# Table of minimum direct gap and minimum optical phonon frequency for crystals of space group R3 that contain sulfur

This table holds the minimum direct gap and minimum optical phonon frequency of 11 crystals of space group R3 that contain sulfur. The numbers come from PBEsol calculations run in VASP 6.6.1.

| crystal | minimum direct gap (eV) | min. optical phonon at Γ (cm⁻¹) |
|---|---|---|
| MgTiSb2S6 | 0.81 | 64.7 |
| Ag3SCl | 0.81 | 57.6 |
| Ag3SBr | 0.82 | 54.9 |
| MgTiBi2S6 | 0.89 | 58.1 |
| MgTiIn2S6 | 1.06 | 68.6 |
| MgTiAs2S6 | 1.08 | 77.1 |
| AlGa3S6 | 1.28 | 81.9 |
| ScAlGa2S6 | 1.60 | 80.4 |
| Sc2AlGaS6 | 1.84 | 82.3 |
| Al2S3 | 2.01 | 78.5 |
| ScAl2InS6 | 2.08 | 94.8 |

- The minimum optical phonon frequency is highest for ScAl2InS6 (94.8 cm⁻¹) and lowest for Ag3SBr (54.9 cm⁻¹).
- As a rule, a higher minimum optical phonon frequency comes with a larger minimum direct gap. There may be exceptions.
- Not all crystals follow it. AlGa3S6 has a higher minimum optical phonon frequency than Al2S3, 81.9 cm⁻¹ versus 78.5 cm⁻¹. Its minimum direct gap, however, is smaller: 1.28 eV versus 2.01 eV.
- Similar minimum optical phonon frequency does not mean similar minimum direct gap. MgTiAs2S6 has 77.1 cm⁻¹ and Al2S3 has 78.5 cm⁻¹. But the minimum direct gap is 1.08 eV for MgTiAs2S6 and 2.01 eV for Al2S3.
- Down one group, with all else fixed: MgTiAs2S6 77.1 cm⁻¹, MgTiSb2S6 64.7 cm⁻¹, MgTiBi2S6 58.1 cm⁻¹. The minimum optical phonon frequency decreases at each step.
- Group the crystals by whether they contain aluminium. The 5 that do have a mean minimum optical phonon frequency of 83.6 cm⁻¹. Those that do not have a mean of 63.5 cm⁻¹.